### Calculated effective electron mass, formation energy and effective hole mass for crystals that contain aluminium

The table below lists effective electron mass, formation energy and effective hole mass for 10 crystals that contain aluminium. All values were calculated with PBEsol in Quantum ESPRESSO 7.5.

| crystal | structure | electron mass (mₑ) | formation energy (eV/atom) | hole mass (mₑ) |
|---|---|---|---|---|
| Al2AgAuO4 | C2/m | 0.65 | -1.9959 | 0.5 |
| AlInSn2O6 | R3 | 1.32 | -1.8017 | 2.2 |
| YAlN2 | R-3m | 0.31 | -1.4013 | 0.5 |
| Sc2AlGa3N6 | Cm | 0.24 | -1.0585 | 0.7 |
| ScAl3Ga4N8 | Pm | 0.25 | -1.0476 | 0.7 |
| Al4InN5 | R-3m | 0.46 | -0.9855 | 0.6 |
| Al2GaIn2N5 | R3m | 0.13 | -0.6330 | 0.4 |
| Al2InP3 | P3m1 | 0.34 | -0.4334 | 0.3 |
| AlGa5As4P2 | R3 | 0.10 | -0.3503 | 0.2 |
| AlInAsP | I2_12_12_1 | 0.10 | -0.3498 | 0.3 |

The highest formation energy belongs to AlInAsP, with -0.3498 eV/atom. The lowest belongs to Al2AgAuO4, with -1.9959 eV/atom. Crystals with a higher formation energy mostly have a smaller effective electron mass. It is a tendency, not a strict rule. Compare Al2InP3 with Sc2AlGa3N6. Al2InP3 has the higher formation energy of the two, -0.4334 eV/atom against -1.0585 eV/atom. Its effective electron mass is still larger, 0.34 mₑ against 0.24 mₑ. Likewise, Al4InN5 and YAlN2 do not follow it. For formation energy, Al4InN5 comes out at -0.9855 eV/atom and YAlN2 at -1.4013 eV/atom, so Al4InN5 has the higher formation energy. For effective electron mass, Al4InN5 gives 0.46 mₑ and YAlN2 gives 0.31 mₑ, so the effective electron mass of Al4InN5 is larger. The mean formation energy is -0.3778 eV/atom for the 3 crystals that contain phosphorus. It is -1.2748 eV/atom for all others.